## Gap between filled and empty levels, distance to the site's neighbours, change in volume per atom and substitution energy in cerium-doped crystals, calculated values

Below are 7 cerium-doped crystals. For each, the table gives gap between filled and empty levels, distance to the site's neighbours, change in volume per atom and substitution energy as calculated with PBEsol in the unnamed code.

```
crystal	crystal structure	defect	gap between filled and empty levels (eV)	mean distance to neighbours (Å)	change in volume (%)	substitution energy (eV)
LaAuPb	P6_3mc	Ce-doped, cell of 24 atoms	0.0	3.4689	-0.51	0.636
AlGaO3	R32	Ce-doped, cell of 40 atoms	0.0	2.3156	4.51	1.915
In2O3	Ia-3	Ce-doped, cell of 40 atoms	0.0	2.2637	2.16	-3.943
Sn3N4	P31c	Ce-doped, cell of 28 atoms	0.4	2.1946	1.87	-2.754
Si3N4	I-43d	Ce-doped, cell of 56 atoms	1.5	2.1528	3.05	1.898
Si2GeN4	Pm	Ce-doped, cell of 42 atoms	1.5	2.1496	3.95	1.939
Si3Ge3N8	Pm	Ce-doped, cell of 28 atoms	1.5	2.1097	6.88	2.534
```

The change in volume per atom follows the substitution energy in most cases. A higher substitution energy tends to mean a larger change in volume per atom. Ce-doped LaAuPb goes against this: its substitution energy is higher than that of Ce-doped In2O3 (0.636 eV against -3.943 eV), yet its change in volume per atom is smaller (-0.51 % against 2.16 %). Split the table by whether the crystals contain silicon. The 3 that do have a mean substitution energy of 2.124 eV. The others average -1.036 eV.